Density and mean nearest-neighbour distance of crystals of space group C2/c

For 13 crystals of space group C2/c, density and mean nearest-neighbour distance were calculated with rigid-ion Morse using LAMMPS. The results are given below. Mean atomic masses are obtained from the formulas, not from the calculations.

| crystal | density (g/cm³) | mean nearest-neighbour distance (Å) | mean atomic mass (u) |
|---|---|---|---|
| CaSi2O5 | 3.48 | 1.725 | 22 |
| Mg2ZnO3 | 4.79 | 2.095 | 27 |
| SiGeO4 | 2.96 | 1.640 | 27 |
| ScAlO3 | 4.05 | 1.921 | 24 |
| SrCoGe2O6 | 4.92 | 1.822 | 39 |
| Al2SiO5 | 3.96 | 1.774 | 20 |
| SrZnSi2O6 | 4.33 | 1.725 | 31 |
| MgSiO3 | 3.02 | 1.679 | 20 |
| CaSn2O5 | 5.22 | 1.992 | 45 |
| ZnGeO3 | 4.64 | 1.762 | 37 |
| Ge2SnO6 | 4.85 | 1.743 | 40 |
| CaNiSi2O6 | 3.74 | 1.709 | 25 |
| MgZnO2 | 5.44 | 2.090 | 30 |

Of all entries, Mg2ZnO3 has the largest mean nearest-neighbour distance, 2.095 Å, and SiGeO4 the smallest, 1.640 Å. The data show a tendency for a larger mean nearest-neighbour distance to go with a higher density. ScAlO3 and Ge2SnO6 deviate from this tendency. ScAlO3 has the larger mean nearest-neighbour distance of the two (1.921 Å against 1.743 Å), yet its density is lower than that of Ge2SnO6 (4.05 g/cm³ against 4.85 g/cm³).